Calculated maximum atomic spin moment and maximum gap near the Fermi level are given below for 10 point defects in crystals that contain chlorine. All values were obtained with PBE using SIESTA. Structural relaxation was carried out separately, with PBEsol, before these values were calculated.

```
crystal      crystal structure                                                            defect  max. spin moment of an atom (μB)  max. gap near the Fermi level (eV)
CrH12IN4Cl2               C2/m                                        Se-doped, cell of 40 atoms                               2.8                               1.253
PbClF                     Pmmn  O-doped, −2% biaxial strain in the (100) plane, cell of 24 atoms                               0.4                               3.073
K2PtCl6                  Fm-3m                                      Pt vacancy, cell of 35 atoms                               0.6                               1.418
LiAgCl2                   R-3m                                        Co-doped, cell of 28 atoms                               1.9                               1.049
CaCl2                     Pnnm                                                             25% S                               0.8                               3.380
LiCl                 rock salt                                        Pt-doped, cell of 32 atoms                               0.6                               1.898
Na2MnCl4                  Pbam                        Cl vacancy (4-fold site), cell of 27 atoms                               4.6                               1.439
Ba2CuClO2                 R-3m                                        Zn-doped, cell of 24 atoms                               0.3                               1.904
NaCl                 rock salt                                      Cl vacancy, cell of 31 atoms                               0.1                               3.989
BaClF                   P4/nmm                                      Cl vacancy, cell of 23 atoms                               0.2                               4.688
```

In terms of maximum gap near the Fermi level, the Cl vacancy in BaClF comes top with 4.688 eV and Co-doped LiAgCl2 bottom with 1.049 eV. There is a broad tendency for the maximum gap near the Fermi level to fall as the maximum atomic spin moment rises, with some exceptions. CaCl2 with 25% S and Zn-doped Ba2CuClO2 run against this trend. The maximum atomic spin moment of CaCl2 with 25% S is larger (0.8 μB versus 0.3 μB), while its maximum gap near the Fermi level is larger (3.380 eV versus 1.904 eV).